# Point defects in crystals that contain selenium: calculated maximum gap near the Fermi level and outward shift of the neighbours

Here I report calculated maximum gap near the Fermi level and outward shift of the neighbours for 12 point defects in crystals that contain selenium. All values come from PBEsol calculations carried out in the unnamed code.

| crystal | crystal structure | defect | max. gap near the Fermi level (eV) | mean outward shift of neighbours (Å) |
|---|---|---|---|---|
| Pb6Te2Se3S | C2/m | Se-on-Pb antisite (site 2 of 2), cell of 36 atoms | 0.3 | -0.018 |
| PtSnTeSe2S | – | Te vacancy, sheet, cell of 35 atoms | 0.5 | 0.102 |
| InSbSe3 | – | Sb-on-Se antisite (next to 3 In and 3 Sb), sheet, cell of 35 atoms | 0.7 | 0.048 |
| GeSe2 | Fdd2 | Ge vacancy (site 2 of 2), cell of 35 atoms | 1.3 | -0.038 |
| In2Cu2SeS3 | C2 | S vacancy (site 1 of 2), cell of 31 atoms | 0.4 | 0.090 |
| WSeS | – | W vacancy, sheet, cell of 35 atoms | 0.8 | 0.008 |
| GaInAg2Se4 | I-4 | Ga vacancy, cell of 31 atoms | 0.2 | -0.180 |
| ZnCd5Se3S3 | P3m1 | S vacancy (site 1 of 3), cell of 47 atoms | 0.9 | -0.232 |
| Zn4TeSe3 | R3m | Se vacancy (site 2 of 3), cell of 31 atoms | 0.7 | -0.089 |
| ZrPtSn2Se4S4 | – | Sn-on-Se antisite (next to 1 Pt and 2 Sn), sheet, cell of 36 atoms | 0.6 | -0.008 |
| ZnH4SeN2 | P2_1 | Zn-on-Se antisite, cell of 32 atoms | 1.4 | 0.043 |
| Hf3Se2S4 | – | S vacancy (site 2 of 2), sheet, cell of 26 atoms | 0.9 | 0.317 |

I find no clear relation between the maximum gap near the Fermi level and the outward shift of the neighbours in this set.